We ran AM05 calculations in SIESTA on 11 crystals that contain oxygen, and what you see in the table are the resulting density and minimum direct gap. It is worth keeping in mind that some of these crystals exist only on paper. The calculations say nothing about whether each one can actually be made.

```
crystal,density (g/cm³),minimum direct gap (eV)
LiInO2 (I4_1/amd),5.685,2.32
MgTi2O5 (Pmmn),3.437,3.08
Li2NbBiO6 (R-3),5.884,1.32
RbLaO2 (R-3m),5.431,3.48
Mg2SnO4 (Pbam),4.784,2.61
Zr2SiGeO8 (P-4m2),2.299,5.03
Mg4ZnHgO6 (P-3m1),6.165,1.31
TiO2 (P6_222),2.245,3.48
SiO2 (P3_221),2.698,6.03
CdGeO3 (R-3),6.668,1.58
TiSnPb2O6 (I4mm),8.576,2.49
```

There's a tendency here in the other direction. Where the minimum direct gap is larger, the density is usually lower. If you compare TiSnPb2O6 with Li2NbBiO6, it goes against the trend. TiSnPb2O6 has the larger minimum direct gap (2.49 eV against 1.32 eV), and still its density (8.576 g/cm³) is higher than that of Li2NbBiO6 (5.884 g/cm³).

Likewise for SiO2 and TiO2: SiO2 comes with the larger minimum direct gap (6.03 eV versus 3.48 eV), and still the density of SiO2 is higher than that of TiO2, 2.698 g/cm³ as opposed to 2.245 g/cm³. For minimum direct gap, the two ends are SiO2 at 6.03 eV and Mg4ZnHgO6 at 1.31 eV.